Calculation results for films with (100) faces that contain oxygen, mean nearest-neighbour distance and surface energy

The table lists the mean nearest-neighbour distance and surface energy of 15 films with (100) faces that contain oxygen. All values were calculated with MACE-MPA-0 in MACE.

```
crystal           crystal structure    film  mean nearest-neighbour distance (Å)  surface energy (J/m²)
Ga2O3(100)                     Pbcn   7.4 Å                                1.910                    1.1
LaTaSi2O8(100)                I-4m2   3.4 Å                                1.745                    0.8
ZrTiO4(100)                    C2/m  18.2 Å                                1.925                    0.9
BiPO4(100)                     Cmcm  10.5 Å                                1.690                    0.4
ZrO2(100)                    Pca2_1  10.5 Å                                2.026                    1.0
YAlO3(100)                     Pnma  10.7 Å                                1.958                    1.3
HfTiO4(100)                    P2_1   4.9 Å                                1.952                    1.0
TiGeO4(100)                 P-42_1m   9.1 Å                                1.865                    0.8
Zn2GeSn2O8(100)                C2/m  15.6 Å                                1.968                    0.3
MgSiO3(100)                    C2/m  20.7 Å                                1.786                    0.9
MoO2(100)                  P4_2/mnm   7.0 Å                                1.991                    1.1
La2CuO4(100)                 I4/mmm   6.0 Å                                2.156                    1.0
BaSrCa2Sb2O(100)               I4mm   9.6 Å                                2.769                    0.7
LaSbSe2O(100)                P4/nmm   8.1 Å                                2.486                    0.4
Sr2HfSnO6(100)                 I4/m   8.5 Å                                2.130                    1.2
```

In mean nearest-neighbour distance, BaSrCa2Sb2O(100) leads the table with 2.769 Å. BiPO4(100) comes last with 1.690 Å. No clear trend links the surface energy to the mean nearest-neighbour distance in these crystals. Compare Zn2GeSn2O8(100) and MoO2(100). Their mean nearest-neighbour distance is close, at 1.968 Å and 1.991 Å. Their surface energy is far apart, at 0.3 J/m² and 1.1 J/m².